# Calculated band gaps of crystals that contain boron

Calculations with HSE03 in VASP gave the band gaps of 18 crystals that contain boron. The table shows the results. The crystal structures had been relaxed with r2SCAN before these calculations. The mean atomic mass is not a calculated result. It follows from the formula.

```
crystal,structure,mean atomic mass (u),band gap (eV)
KBe2BO3F2,R-3c,17.1,7.889
KSi2BO6,P2_12_12_1,20.2,7.078
BN,zinc blende,12.4,5.543
Sc2PbB2S7,R32,45.3,2.955
BAs,zinc blende,42.9,1.670
BP,wurtzite,20.9,1.536
Ga2B3AsN4,Imm2,30.3,1.209
BSb,zinc blende,66.3,1.122
InB2PN2,P3m1,32.6,1.046
GaBAsP,Pmm2,46.6,0.738
B2BiAs,P-4m2,76.4,0.721
AlB2PN2,P3m1,17.9,0.631
AlB2,P6/mmm,16.2,0.000
GaBSbAs,Pmm2,69.3,0.000
BP,NiAs type,20.9,0.000
BP,WC type,20.9,0.000
In2BAsP2,P3m1,62.9,0.000
BP,rock salt,20.9,0.000
```

A mean band gap of 0.494 eV holds for the 8 crystals that contain phosphorus. The other crystals have a mean band gap of 2.819 eV. Knowing the mean atomic mass of a crystal here says little about its band gap.